### Elastic constant C13, elastic constant C44 and transverse speed of sound calculated for crystals of space group I-4m2 that contain oxygen

We report here the elastic constant C13, elastic constant C44 and transverse speed of sound of 11 crystals of space group I-4m2 that contain oxygen, as calculated at the LDA level in VASP. The column for mean atomic mass requires no calculation, since it is fixed by the formula of each crystal.

| crystal | C13 (GPa) | mean atomic mass (u) | C44 (GPa) | transverse speed of sound (km/s) |
|---|---|---|---|---|
| SnSiO4 | 154.3 | 35.1 | 66 | 3.681 |
| YTaSi2O8 | 145.6 | 37.8 | 98 | 4.207 |
| Hf2SiSnO8 | 153.4 | 52.6 | 56 | 3.079 |
| TaAlO4 | 137.5 | 45.3 | 56 | 3.329 |
| LuTaO4 | 137.2 | 70.0 | 21 | 2.363 |
| HfSiO4 | 165.1 | 45.1 | 54 | 3.294 |
| ScTaSi2O8 | 160.3 | 34.2 | 115 | 4.544 |
| ScTaO4 | 132.0 | 48.3 | 31 | 3.005 |
| TaNbB2O8 | 196.6 | 35.3 | 165 | 4.979 |
| LuTaSi2O8 | 150.4 | 45.0 | 104 | 3.925 |
| HfGeO4 | 150.6 | 52.5 | 44 | 2.917 |

Crystals with a higher elastic constant C44 generally have a higher transverse speed of sound as well. The comparison of Hf2SiSnO8 with HfSiO4 runs counter to this trend. Although Hf2SiSnO8 has the higher elastic constant C44 of the two (56 GPa against 54 GPa), its transverse speed of sound is lower (3.079 km/s against 3.294 km/s). At 4.979 km/s, the transverse speed of sound of TaNbB2O8 is the highest in the set. The lowest value, 2.363 km/s, belongs to LuTaO4.